### Calculated Debye temperature, volume per atom and Young's modulus for crystals of space group Pmmm

The table lists 18 crystals of space group Pmmm together with their Debye temperature, volume per atom and Young's modulus, as calculated with PET-OMat-S in UPET.

| crystal | elastic Debye temperature (K) | volume per atom (Å³) | Young's modulus (GPa) |
|---|---|---|---|
| Sn2Pb2TeSe2S | 192 | 29.59 | 56 |
| LiLaCdSb2 | 213 | 26.59 | 58 |
| HfCrGa4 | 250 | 16.67 | 82 |
| Nb2GaRh | 360 | 16.24 | 181 |
| AlCuRh | 360 | 16.22 | 131 |
| TaNbAl12W2 | 457 | 15.59 | 192 |
| TiAlCoAg | 355 | 14.76 | 124 |
| TiAlCoPt | 363 | 13.99 | 178 |
| MnNiPdPt | 337 | 13.88 | 191 |
| Al4NiCu2Ag | 329 | 13.76 | 91 |
| Co2PdPt | 364 | 13.37 | 222 |
| CoNiPd2 | 379 | 13.21 | 195 |
| Mn2Ni5Pd | 447 | 11.91 | 216 |
| CoCu3 | 375 | 11.58 | 154 |
| Fe3Co3Ni2 | 412 | 11.18 | 173 |
| Sc3GaN4 | 753 | 11.17 | 311 |
| HfV3O8 | 637 | 10.95 | 272 |
| Zr2TiMoB8 | 914 | 9.44 | 492 |

The volume per atom is largest for Sn2Pb2TeSe2S and smallest for Zr2TiMoB8, with values of 29.59 Å³ and 9.44 Å³. As a rough rule here, the higher the Debye temperature, the smaller the volume per atom. The trend does not hold for TaNbAl12W2 compared with Co2PdPt. With 457 K against 364 K, TaNbAl12W2 has the higher Debye temperature, but its volume per atom of 15.59 Å³ is larger than that of Co2PdPt, which is 13.37 Å³. The same happens with Nb2GaRh and Al4NiCu2Ag. At 360 K, Nb2GaRh has the higher Debye temperature (329 K for Al4NiCu2Ag), and still its volume per atom of 16.24 Å³ is larger than the 13.76 Å³ found for Al4NiCu2Ag.